Table of distance to the site's neighbours and change in volume per atom for point defects in crystals that contain zirconium

The table lists the distance to the site's neighbours and change in volume per atom of 11 point defects in crystals that contain zirconium, calculated with PET-OMat-S in UPET 0.3.1.

```
crystal    crystal structure                      defect  mean distance to neighbours (Å)  change in volume (%)
ZrHf2TiO8              P-4m2   N-doped, cell of 24 atoms                             2.00                  0.49
ZrPd7As2              I4/mmm  Au-doped, cell of 30 atoms                             2.87                  0.76
ZrHf                 WC type  Na-doped, cell of 36 atoms                             3.23                  0.25
ZrCo2Si2              I4/mmm  Hf-doped, cell of 25 atoms                             2.97                 -0.32
Zr2Cu                 I4/mmm  Au-doped, cell of 27 atoms                             3.03                  1.26
Zr2HfTiO8                I-4  Ta-doped, cell of 48 atoms                             1.90                  0.05
ZrWC                    P3m1   Y-doped, cell of 27 atoms                             2.36                  1.08
ZrHfCN                   R3m  Pb-doped, cell of 28 atoms                             2.52                  3.05
ZrHfC2                  R-3m  Ge-doped, cell of 64 atoms                             2.51                  1.71
Zr3GeO8                I-42m   Y-doped, cell of 24 atoms                             2.34                  3.13
ZrNb5CN5                P3m1                       20% O                             2.32                  0.58
```

Looking at the change in volume per atom column, the largest value belongs to Y-doped Zr3GeO8 (3.13 %) and the smallest to Hf-doped ZrCo2Si2 (-0.32 %). No clear connection between change in volume per atom and distance to the site's neighbours appears among the crystals listed.